Listed in the table are the transverse speed of sound and lattice parameter a of 20 crystals with the rock-salt structure, computed with PBEsol using the VASP 6.6.1 code.

| crystal | transverse speed of sound (km/s) | a (Å) |
|---|---|---|
| YN | 4.6 | 4.8550 |
| CoH | 3.9 | 3.6481 |
| CrN | 3.8 | 4.0524 |
| BeSe | 3.8 | 4.8748 |
| NaH | 3.8 | 4.7920 |
| YO | 3.7 | 4.7577 |
| TaB | 3.6 | 4.5633 |
| ZnO | 3.2 | 4.2741 |
| NiS | 3.0 | 4.6549 |
| GdS | 2.7 | 5.5232 |
| SmS | 2.7 | 5.6882 |
| KF | 2.7 | 5.3094 |
| NaCl | 2.7 | 5.5945 |
| CdS | 2.5 | 5.4055 |
| BaO | 2.5 | 5.5334 |
| LaSe | 2.3 | 6.0190 |
| LaBi | 1.9 | 6.5543 |
| GaTe | 1.9 | 5.8050 |
| KBr | 1.7 | 6.5555 |
| AgBr | 1.2 | 5.6728 |

Of all the crystals in the table, YN has the highest transverse speed of sound, at 4.6 km/s, and AgBr the lowest transverse speed of sound, at 1.2 km/s. A larger lattice parameter a and a lower transverse speed of sound tend to go together in these crystals, even if not every crystal fits the pattern.

One exception is worth pointing out: YN has a larger lattice parameter a than ZnO (4.8550 Å against 4.2741 Å), but its transverse speed of sound is higher, 4.6 km/s compared with 3.2 km/s. Although the lattice parameter a is almost equal for SmS (5.6882 Å) and AgBr (5.6728 Å), their transverse speed of sound differs clearly, 2.7 km/s against 1.2 km/s.